# The net spin moment per atom and Fermi velocity of crystals of three elements

I ran PBE calculations in SIESTA 5.4.2 for 10 crystals of three elements, and the table gives the net spin moment per atom and Fermi velocity that came out of them. The crystal structures used here had already been relaxed with LDA. Unlike the other columns, the mean atomic mass follows from the formula alone.

```
crystal                mean atomic mass (u)  net moment per atom (μB)  mean Fermi velocity (×10⁵ m/s)
ZnFeTe2 (R3m)                          94.1                       0.8                            1.23
LiFeS2 (P-3m1)                         31.7                       0.2                            1.27
VNiSi (half-Heusler)                   45.9                       0.3                            1.46
CdNiO2 (P3m1)                          50.8                       0.5                            1.84
NiMoSi (half-Heusler)                  60.9                       0.4                            2.12
Mn2CoPd (Pmmm)                         68.8                       1.6                            2.48
MnCrGa2 (Heusler)                      61.6                       1.1                            3.56
TaCrC2 (R-3m)                          64.2                       0.4                            3.98
CoNiC2 (P4/mmm)                        35.4                       0.2                            4.19
MnCo2Si (Heusler)                      50.2                       1.2                            5.37
```

- Crystals with a higher mean atomic mass mostly have a larger net spin moment per atom as well.
- TaCrC2 and MnCo2Si go against this: with 64.2 u against 50.2 u, TaCrC2 has the higher mean atomic mass, while its net spin moment per atom (0.4 μB) is smaller than that of MnCo2Si (1.2 μB).
- I find almost the same mean atomic mass for NiMoSi and MnCrGa2, 60.9 u against 61.6 u, while the net spin moment per atom differs clearly: 0.4 μB against 1.1 μB.
- Of the crystals in the table, 3 contain manganese. Their mean net spin moment per atom is 1.3 μB, while the others average 0.4 μB.